### Computed c-axis lattice thermal conductivity at 300 K and elastic constant C44 for a set of crystals that contain zinc

Calculated values (PBEsol, the unnamed code) of the c-axis lattice thermal conductivity at 300 K and elastic constant C44 for 7 crystals that contain zinc follow.

```
crystal             c-axis lattice thermal conductivity at 300 K (W/(m K))  C44 (GPa)
ZnCdO2 (P3m1)                                                            3       17.1
Zn3CdTe2Se2 (P3m1)                                                       3       17.3
MgZn4Te5 (I-4m2)                                                         8       25.4
ZnCu2GeTe4 (I-42m)                                                      10       33.0
Cu2ZnSnS4 (I-42m)                                                       12       42.7
ZnBeS2 (I-42d)                                                          21       62.7
Mg3ZnSi2O8 (R-3m)                                                       15      104.5
```

The highest elastic constant C44 in the table belongs to Mg3ZnSi2O8 (104.5 GPa), the lowest to ZnCdO2 (17.1 GPa). Where the c-axis lattice thermal conductivity at 300 K is higher, the elastic constant C44 is mostly higher too.

Compare ZnBeS2 with Mg3ZnSi2O8: c-axis lattice thermal conductivity at 300 K 21 W/(m K) against 15 W/(m K), elastic constant C44 62.7 GPa against 104.5 GPa. The c-axis lattice thermal conductivity at 300 K of ZnBeS2 is higher, yet its elastic constant C44 is lower. Averaged over the 3 crystals that contain tellurium, the elastic constant C44 is 25.2 GPa. For the remaining crystals it is 56.8 GPa.